We calculated the minimum direct gaps of 10 crystals that contain carbon using r2SCAN+rVV10 as implemented in VASP, and the results are collected in the following table. All calculations were carried out on structures that had been relaxed beforehand using r2SCAN. The mean atomic mass requires no calculation, as it is fixed by the chemical formula.

```
crystal  structure  mean atomic mass (u)  minimum direct gap (eV)
Ca4CI4      I4/mmm                 75.55                      0.4
YCd2PC        P4mm                 71.34                      0.6
SnC         P6_3mc                 65.36                      1.0
ZrC         P6_3mc                 51.62                      1.0
SnCN2         R-3m                 39.68                      1.6
Na2PdC2      P-3m1                 35.28                      1.0
CdCO3         R-3c                 34.48                      4.3
TiC         P6_3mc                 29.94                      0.6
MnCO3         R-3c                 22.99                      3.4
SiC           P3m1                 20.05                      3.5
```

A lower mean atomic mass is mostly found in crystals whose minimum direct gap is larger. This trend does not hold for every pair, however. Of SnCN2 and TiC, SnCN2 has the larger minimum direct gap (1.6 eV against 0.6 eV), yet its mean atomic mass (39.68 u) is higher than that of TiC (29.94 u). Another case of this kind is CdCO3, whose minimum direct gap of 4.3 eV exceeds the 3.4 eV of MnCO3, yet whose mean atomic mass of 34.48 u is higher than the corresponding 22.99 u. The minimum direct gap ranges from 0.4 eV for Ca4CI4 to 4.3 eV for CdCO3.